# Formation energies of crystals that contain indium

Values of formation energies for 10 crystals that contain indium follow. They were calculated with PBE in GPAW. Unlike the other columns, the mean atomic mass is taken from the formula.

```
crystal             formation energy (eV/atom)  mean atomic mass (u)
Zn2Al3InO8 (Cm)                        −2.2121                  32.5
NaInSe2 (R-3m)                         −0.8053                  73.9
InS (Pnnm)                             −0.5263                  73.4
Nb2InC (P6_3/mmc)                      −0.5032                  78.2
AlGaIn6Te7S (Cm)                       −0.3241                 106.9
In3Sb2As (I-4m2)                       −0.1550                 110.5
AlInCu2Au2 (P-6m2)                     −0.0865                 110.5
InTlP2 (R3m)                           −0.0409                  95.3
InCuSnBi (P3m1)                         0.0739                 126.5
InAg9Bi2 (P-6m2)                        0.1223                 125.3
```

InAg9Bi2 has the highest formation energy (0.1223 eV/atom), Zn2Al3InO8 the lowest formation energy (−2.2121 eV/atom). Formation energy and mean atomic mass tend to rise together. The trend does not hold for InTlP2 and In3Sb2As. InTlP2 has the higher formation energy, −0.0409 eV/atom against −0.1550 eV/atom, but its mean atomic mass is lower, 95.3 u against 110.5 u.

Calculations of this kind cannot tell whether each crystal can be made, and some of them exist only on paper.